Calculations with PBEsol in Quantum ESPRESSO supply the elastic constant C11, lattice parameter a and shear modulus of 12 crystals of space group P3m1 that contain phosphorus, and the table collects the results.

```
crystal,C11 (GPa),a (Å),shear modulus (GPa)
SrMg2AsP,107.37,4.34,39.8
AlIn3P4,119.81,4.07,34.2
GaIn2P3,124.85,4.05,36.6
AlGa2SbP2,126.13,4.01,38.8
AlInP2,128.75,4.00,37.1
AlGaInP3,140.11,3.95,42.0
Ga3As2P,145.16,3.95,46.1
AlGeP,151.56,3.91,47.0
GaInBP3,137.35,3.72,46.7
GaBP2,218.70,3.49,81.7
GaB2P3,224.00,3.39,84.0
InBPN,251.38,3.34,76.5
```

The two ends of the table in lattice parameter a are SrMg2AsP, with 4.34 Å, and InBPN, with 3.34 Å, the former having the largest lattice parameter a and the latter the smallest lattice parameter a. The table suggests that the lattice parameter a runs against the elastic constant C11, so that a higher elastic constant C11 generally goes along with a smaller lattice parameter a. A counterexample is provided by Ga3As2P, whose elastic constant C11 of 145.16 GPa is higher than the 137.35 GPa of GaInBP3, while its lattice parameter a (3.95 Å) is nevertheless larger than the 3.72 Å of GaInBP3. A mean lattice parameter a of 3.49 Å is found for the 4 crystals that contain boron, against 4.04 Å for all the rest.